### Calculated minimum direct gap, electron affinity and ionisation energy for films with (11-20) faces that contain nitrogen

The values in this table are minimum direct gap, electron affinity and ionisation energy for 12 films with (11-20) faces that contain nitrogen, calculated in VASP 6.6.1 at the PBE level.

```
crystal             crystal structure                    film  minimum direct gap (eV)  electron affinity (eV)  ionisation energy (eV)
SrMg2N2(11-20)                  P-3m1                   3.6 Å                    0.488                    2.64                    3.13
Sc3Al2InN6(11-20)                   –  9 Å, In at the surface                    0.594                    3.25                    3.73
Al3GaPN3(11-20)                  P3m1                   8.3 Å                    0.649                    3.92                    4.57
YAl2InN4(11-20)                  P3m1                   5.1 Å                    0.790                    3.39                    4.16
MgAl2N2(11-20)                   R-3m                   7.6 Å                    0.800                    3.40                    3.95
B2PN(11-20)                       R3m                   7.3 Å                    0.852                    4.82                    5.04
ZnSiN2(11-20)                    P3m1                  10.7 Å                    0.934                    4.09                    5.03
Al8SbAs4P2N(11-20)                  –   8 Å, N at the surface                    1.301                    3.94                    5.18
CaHfPN(11-20)                     R3m                   5.3 Å                    1.330                    2.81                    4.10
MgSnN2(11-20)                    P3m1                   3.5 Å                    1.337                    4.29                    5.53
GaInAsN(11-20)                    R3m                   3.7 Å                    1.494                    3.95                    5.19
Al3B3AsN5(11-20)                    –  9 Å, As at the surface                    1.722                    3.65                    5.15
```

If you compare electron affinities and ionisation energies, the crystals with the larger electron affinities mostly also have the higher ionisation energies. B2PN(11-20) goes against this. Its electron affinity is larger than that of GaInAsN(11-20) (4.82 eV against 3.95 eV), yet its ionisation energy is lower (5.04 eV against 5.19 eV). B2PN(11-20) has the largest electron affinity, at 4.82 eV, while SrMg2N2(11-20) has the smallest, at 2.64 eV.